## Calculated minimum direct gap and electron affinity for films with (100) faces

Here you find calculated minimum direct gap and electron affinity for 15 films with (100) faces. The method is SCAN, and the program is VASP 6.6.1. The crystal structures were relaxed beforehand with another method, r2SCAN.

| crystal | crystal structure | film | minimum direct gap (eV) | electron affinity (eV) |
|---|---|---|---|---|
| SiGe(100) | Ama2 | 9.8 Å, H-capped | 1.207 | 3.46 |
| RbKS3(100) | Cmc2_1 | 11.0 Å | 1.771 | 3.06 |
| Cd2Sn3O8(100) | C2/m | 10.6 Å | 2.151 | 4.44 |
| GeSiC2(100) | P-4m2 | 11.0 Å, H-capped | 2.299 | 2.65 |
| GaAlAs2(100) | Pmn2_1 | 6.0 Å | 0.562 | 4.88 |
| In3SbAs2(100) | I-4m2 | 4.4 Å | 1.195 | 3.75 |
| Al4GaSb5(100) | Imm2 | 6.5 Å | 0.415 | 4.85 |
| Al3Ga2Sb5(100) | Imm2 | 6.5 Å | 0.411 | 4.79 |
| B3P2N(100) | Imm2 | 9.0 Å | 1.730 | 4.52 |
| HfO2(100) | Pca2_1 | 5.2 Å | 4.526 | 3.22 |
| Ag3PSe4(100) | Pmn2_1 | 15.7 Å | 1.292 | 4.33 |
| K2HBrO(100) | P2_1/m | 12.6 Å | 3.997 | 0.73 |
| B3Sb2As(100) | Imm2 | 3.6 Å | 1.538 | 4.11 |
| RbAuI3(100) | C2/m | 11.7 Å | 1.052 | 4.34 |
| Al2BAsP2(100) | Imm2 | 3.7 Å | 2.248 | 3.84 |

The minimum direct gap is largest for HfO2(100) (4.526 eV) and smallest for Al3Ga2Sb5(100) (0.411 eV). Compare the minimum direct gap and electron affinity columns. Mostly, where the minimum direct gap is larger, the electron affinity is smaller. Take Cd2Sn3O8(100) and SiGe(100). The minimum direct gap of Cd2Sn3O8(100) is larger (2.151 eV vs. 1.207 eV), but its electron affinity is larger (4.44 eV vs. 3.46 eV). This goes against the trend. 3 crystals in the table contain oxygen. Their mean minimum direct gap is 3.558 eV. For the others, the mean is 1.310 eV.